**Data brief: maximum atomic spin moment, band gap, volume per atom and formation energy of crystals of space group Fm-3m that contain oxygen**

The maximum atomic spin moment, band gap, volume per atom and formation energy of 9 crystals of space group Fm-3m that contain oxygen were computed at the PBEsol level with the unnamed plane-wave code. The table below gives the results.

| crystal | max. spin moment of an atom (μB) | band gap (eV) | volume per atom (Å³) | formation energy (eV/atom) |
|---|---|---|---|---|
| Ba2InOsO6 | 1.3 | 0.224 | 13.76 | -2.022 |
| Pr2TiCdO6 | 2.0 | 0.000 | 12.92 | -2.539 |
| Lu2TiCoO6 | 0.7 | 0.000 | 10.54 | -2.520 |
| PaBa2SmO6 | 4.9 | 0.000 | 17.18 | -3.223 |
| La2TiMnO6 | 1.2 | 0.000 | 11.30 | -2.993 |
| La2AlFeO6 | 0.8 | 0.000 | 10.69 | -2.889 |
| Ba2ZrRuO6 | 1.1 | 0.000 | 13.47 | -2.651 |
| Ba2AlOsO6 | 1.1 | 0.000 | 12.17 | -2.372 |
| Ba2GaOsO6 | 1.2 | 0.000 | 12.61 | -2.081 |

Of all entries, PaBa2SmO6 gave the largest volume per atom (17.18 Å³) and Lu2TiCoO6 the smallest (10.54 Å³). The maximum atomic spin moment mostly rose with the volume per atom across the table. Against this, Ba2ZrRuO6 had a larger volume per atom than La2TiMnO6 (13.47 Å³ and 11.30 Å³), while its maximum atomic spin moment was smaller (1.1 μB and 1.2 μB).

Measured band gaps are usually larger than those calculated with PBEsol.